### Calculated surface energy, electron affinity and ionisation energy of films with (100) faces

Each of the 8 films with (100) faces below appears with its surface energy, electron affinity and ionisation energy. The values come from calculations with LDA in Quantum ESPRESSO.

```
crystal,crystal structure,film,surface energy (J/m²),electron affinity (eV),ionisation energy (eV)
In5SbAs2P2(100),I-4m2,8.6 Å,0.63,4.3,4.908
Al2O3(100),C2/m,22.7 Å,0.90,2.6,7.026
ScInN2(100),C2/m,13.6 Å,1.18,2.8,4.437
ZrHfO4(100),Pmmn,3.5 Å,1.21,2.7,6.316
ZrTiO4(100),P2_1,4.8 Å,1.47,4.8,7.600
TaAs(100),I4_1md,3.4 Å,2.05,5.1,5.177
SiGeO4(100),Pmn2_1,8.3 Å,2.53,5.8,7.098
Mg2ZnO3(100),P2_1/m,5.1 Å,2.59,5.7,6.731
```

The surface energy ranges from 0.63 J/m² for In5SbAs2P2(100) to 2.59 J/m² for Mg2ZnO3(100). The surface energy and the electron affinity mostly rise together in this table. One exception involves ZrHfO4(100) and In5SbAs2P2(100). Although ZrHfO4(100) has the higher surface energy, with 1.21 J/m² against 0.63 J/m², its electron affinity of 2.7 eV is smaller than that of In5SbAs2P2(100), 4.3 eV.